Calculations with PBEsol in VASP provided the formation energy, minimum direct gap and mean nearest-neighbour distance of 6 crystals that contain sodium, which are listed in the table below.

| crystal | formation energy (eV/atom) | minimum direct gap (eV) | mean nearest-neighbour distance (Å) |
|---|---|---|---|
| Na2CdSnTe4 (I-42m) | -0.50 | 0.35 | 2.958 |
| NaTaSe3 (R3c) | -0.70 | 0.61 | 2.529 |
| CsNaMgSe2 (P-4m2) | -0.80 | 1.62 | 2.928 |
| Na2BiPO6 (R-3) | -1.51 | 0.64 | 1.873 |
| Na3Cl2F (I4/mmm) | -2.06 | 4.87 | 2.480 |
| Rb2NaBiF6 (P4/mmm) | -2.59 | 3.27 | 2.358 |

The formation energy ranges from -2.59 eV/atom for Rb2NaBiF6 to -0.50 eV/atom for Na2CdSnTe4. A crystal with a higher formation energy usually has a smaller minimum direct gap, with some exceptions. The comparison of CsNaMgSe2 with Na2BiPO6 departs from the trend: the formation energy is -0.80 eV/atom for CsNaMgSe2 and -1.51 eV/atom for Na2BiPO6, but the minimum direct gap is 1.62 eV and 0.64 eV, so CsNaMgSe2 has the larger value.